For 14 hafnium vacancies, the maximum gap near the Fermi level and maximum atomic spin moment were calculated with PBEsol, using VASP 6.6.1, and are collected in the table below.

```
crystal     crystal structure                                      defect  max. gap near the Fermi level (eV)  max. spin moment of an atom (μB)
HfSiO4               I4_1/amd                Hf vacancy, cell of 35 atoms                               5.142                              0.24
ZrHf2TiO8               P-42m                Hf vacancy, cell of 47 atoms                               3.075                              0.25
ZrHfN2F2                P-4m2                Hf vacancy, cell of 23 atoms                               2.026                              0.31
ZrHfN2Cl2                   –         Hf vacancy, sheet, cell of 23 atoms                               1.797                              0.32
HfCdO3                    R3c                Hf vacancy, cell of 69 atoms                               2.376                              0.35
Hf3Si3N8                   R3                Hf vacancy, cell of 27 atoms                               2.166                              0.39
ZrHf3O8                  Pmm2  Hf vacancy (site 1 of 2), cell of 23 atoms                               3.519                              0.42
Ba2Hf7O16                 R-3  Hf vacancy (6-fold site), cell of 24 atoms                               4.375                              0.44
BaSr2Hf3O9             P4/mmm  Hf vacancy (site 1 of 2), cell of 29 atoms                               3.331                              0.47
HfO2                 P4_2/nmc                Hf vacancy, cell of 23 atoms                               3.517                              0.55
MgHfO3                    R3c                Hf vacancy, cell of 39 atoms                               4.486                              0.55
HfTi3O8                 P-4m2                Hf vacancy, cell of 47 atoms                               1.711                              0.63
ZrHfO4                   P2_1                Hf vacancy, cell of 23 atoms                               3.260                              0.63
Hf3GeO8                 P-4m2  Hf vacancy (site 1 of 2), cell of 23 atoms                               3.692                              0.71
```

With 0.71 μB, the maximum atomic spin moment of the Hf vacancy in Hf3GeO8 is the largest in the table. The maximum atomic spin moment of the Hf vacancy in HfSiO4, 0.24 μB, is the smallest. No clear connection between the maximum atomic spin moment and the maximum gap near the Fermi level can be read from this table. A mean maximum atomic spin moment of 0.48 μB is found for the 11 crystals that contain oxygen, against 0.34 μB for the remaining ones.